Below are density and transverse speed of sound of 9 crystals that contain palladium, calculated with PBEsol using the unnamed code. Some of these crystals exist only on paper, and calculations like these cannot show which ones can be made.

\begin{tabular}{lrrr}
\hline
crystal & structure & density (g/cm³) & transverse speed of sound (km/s) \\
\hline
Ni5Cu4Pd3Sn4 & Pmmm & 10.148 & 2.3 \\
Pd5PtSi3 & Amm2 & 10.707 & 2.4 \\
NiCuPdSn & Pmmm & 10.328 & 2.4 \\
CrPdPt3 & Cm & 17.278 & 2.4 \\
NiPdSiGe & Pmc2\_1 & 7.999 & 3.0 \\
Ni7Pd & Fm-3m & 9.769 & 3.2 \\
MnFeNi5Pd & Immm & 9.335 & 3.4 \\
CaPdBN & P4/nmm & 5.394 & 3.7 \\
BaSrZrPdO6 & F-43m & 6.552 & 3.8 \\
\hline
\end{tabular}

On the whole, transverse speed of sound runs against density: where the density is higher, the transverse speed of sound tends to be lower. Compare Pd5PtSi3 with Ni5Cu4Pd3Sn4. Pd5PtSi3 has the higher density, 10.707 g/cm³ against 10.148 g/cm³, and still its transverse speed of sound of 2.4 km/s is higher than the 2.3 km/s of Ni5Cu4Pd3Sn4. The density is highest for CrPdPt3 and lowest for CaPdBN, at 17.278 g/cm³ and 5.394 g/cm³ respectively.